Point defects in crystals that contain copper: outward shift of the neighbours, defect formation energy and density of states near the Fermi level

The following outward shift of the neighbours, defect formation energy and density of states near the Fermi level of 11 point defects in crystals that contain copper come from calculations I ran in the unnamed code with r2SCAN+rVV10.

```
crystal        crystal structure                                                 defect  mean outward shift of neighbours (Å)  defect formation energy (eV)  DOS within 0.4 eV of the Fermi level (states/eV per atom)
CaCuP                   P6_3/mmc                           Ca vacancy, cell of 23 atoms                                 -0.02                          3.82                                                      0.201
Al5NiCu                      R3m             Al vacancy (site 3 of 5), cell of 27 atoms                                 -0.02                          0.93                                                      0.379
NbCuPd6                   P4/mmm                           Nb vacancy, cell of 31 atoms                                  0.00                          3.69                                                      0.883
Ni2Cu7                     P-31m  Cu vacancy (next to 10 Cu and 2 Ni), cell of 26 atoms                                 -0.02                          1.37                                                      0.568
Ti2Al2NiCu2Ir              P-4m2                    Al-on-Ir antisite, cell of 32 atoms                                  0.06                          1.86                                                      0.457
CuBi                   NiAs type                    Bi-on-Cu antisite, cell of 32 atoms                                  0.23                          1.80                                                      0.420
TiAl2NiCu4                  Pmmm                    Ni-on-Ti antisite, cell of 32 atoms                                 -0.03                          0.20                                                      0.505
Ni4CuAuSn2                  R-3m                    Ni-on-Sn antisite, cell of 32 atoms                                 -0.06                          1.36                                                      0.641
AlCu                      P4/mmm                           Cu vacancy, cell of 31 atoms                                 -0.03                         -0.11                                                      0.265
CoCuSi4                     R-3m                           Cu vacancy, cell of 23 atoms                                 -0.10                          0.76                                                      0.264
SrCaCu2P2                  P-3m1                    Ca-on-Cu antisite, cell of 24 atoms                                  0.12                          1.72                                                      0.301
```

On the whole, the defect formation energy rises with the outward shift of the neighbours, though not for every pair. The Ca-on-Cu antisite in SrCaCu2P2 and the Ca vacancy in CaCuP go against this: the Ca-on-Cu antisite in SrCaCu2P2 has the larger outward shift of the neighbours of the two (0.12 Å against -0.02 Å), yet its defect formation energy is lower (1.72 eV against 3.82 eV). I find the largest value of defect formation energy for the Ca vacancy in CaCuP, 3.82 eV, and the smallest for the Cu vacancy in AlCu, -0.11 eV. Averaged over the 4 crystals that contain aluminium, the defect formation energy is 0.72 eV. For the rest it is 2.07 eV. The energies below are for neutral defects, taking the pure elements as the source and sink of the exchanged atoms.